### On the shear modulus, Fermi velocity and elastic constant C33 of crystals of three elements

Calculated values of the shear modulus, Fermi velocity and elastic constant C33 are given below for 9 crystals of three elements. They were obtained with PBEsol, using GPAW.

| crystal | structure | shear modulus (GPa) | mean Fermi velocity (×10⁵ m/s) | C33 (GPa) |
|---|---|---|---|---|
| GaInSe2 | P4/mmm | 21 | 8.414 | 105.1 |
| SiGeSn2 | P3m1 | 22 | 4.416 | 112.5 |
| CuAuSn2 | P-3m1 | 32 | 11.353 | 175.2 |
| YAlAs2 | P4/mmm | 39 | 5.897 | 158.9 |
| AlCu2Pt | P-3m1 | 68 | 6.080 | 303.0 |
| Al2CuRh | P4/mmm | 70 | 7.134 | 201.7 |
| HfGeN2 | P4/mmm | 85 | 7.300 | 397.5 |
| AlCo2Mo | P4/mmm | 144 | 3.789 | 351.5 |
| ZrTiN2 | R-3m | 172 | 6.914 | 468.5 |

Among the crystals listed, ZrTiN2 has the highest shear modulus, at 172 GPa, whereas the lowest shear modulus, 21 GPa, belongs to GaInSe2. Crystals with a higher shear modulus tend to have a higher elastic constant C33 as well. An exception is provided by YAlAs2 and CuAuSn2. The shear modulus is higher for YAlAs2, at 39 GPa compared with 32 GPa, yet the elastic constant C33 of YAlAs2 is lower, at 158.9 GPa compared with 175.2 GPa.